The table lists the density, mean nearest-neighbour distance and formation energy of 11 crystals of space group C2/m, which we calculate with PBE in VASP.

```json
[
  {"crystal": "NbW4", "density (g/cm³)": 16.713, "mean nearest-neighbour distance (Å)": 2.7512, "formation energy (eV/atom)": -0.0534},
  {"crystal": "CuAuSn2", "density (g/cm³)": 9.572, "mean nearest-neighbour distance (Å)": 2.7257, "formation energy (eV/atom)": -0.1119},
  {"crystal": "InAgSn2", "density (g/cm³)": 7.498, "mean nearest-neighbour distance (Å)": 3.0553, "formation energy (eV/atom)": 0.0552},
  {"crystal": "Hf2TiNbO8", "density (g/cm³)": 7.156, "mean nearest-neighbour distance (Å)": 2.0316, "formation energy (eV/atom)": -3.1403},
  {"crystal": "BaCu2As2", "density (g/cm³)": 6.504, "mean nearest-neighbour distance (Å)": 2.6568, "formation energy (eV/atom)": -0.5112},
  {"crystal": "Pb2BiAsS6", "density (g/cm³)": 5.889, "mean nearest-neighbour distance (Å)": 2.5771, "formation energy (eV/atom)": -0.1070},
  {"crystal": "WMoO6", "density (g/cm³)": 5.646, "mean nearest-neighbour distance (Å)": 1.9103, "formation energy (eV/atom)": -2.0108},
  {"crystal": "Na2VPtO4", "density (g/cm³)": 5.354, "mean nearest-neighbour distance (Å)": 1.9476, "formation energy (eV/atom)": -1.4544},
  {"crystal": "Ge3Sn", "density (g/cm³)": 5.211, "mean nearest-neighbour distance (Å)": 2.5427, "formation energy (eV/atom)": 0.0358},
  {"crystal": "Sc2GaN3", "density (g/cm³)": 5.072, "mean nearest-neighbour distance (Å)": 2.2080, "formation energy (eV/atom)": -1.2225},
  {"crystal": "Na3In2Cl5", "density (g/cm³)": 2.903, "mean nearest-neighbour distance (Å)": 2.8695, "formation energy (eV/atom)": -1.4129}
]
```

A larger mean nearest-neighbour distance tends to go with a higher formation energy in this set. An exception is Na3In2Cl5, whose mean nearest-neighbour distance of 2.8695 Å is larger than that of Ge3Sn (2.5427 Å), while its formation energy, −1.4129 eV/atom, is lower than that of Ge3Sn, 0.0358 eV/atom. For the 3 crystals that contain oxygen, the mean formation energy is −2.2018 eV/atom, while the remaining crystals average −0.4160 eV/atom.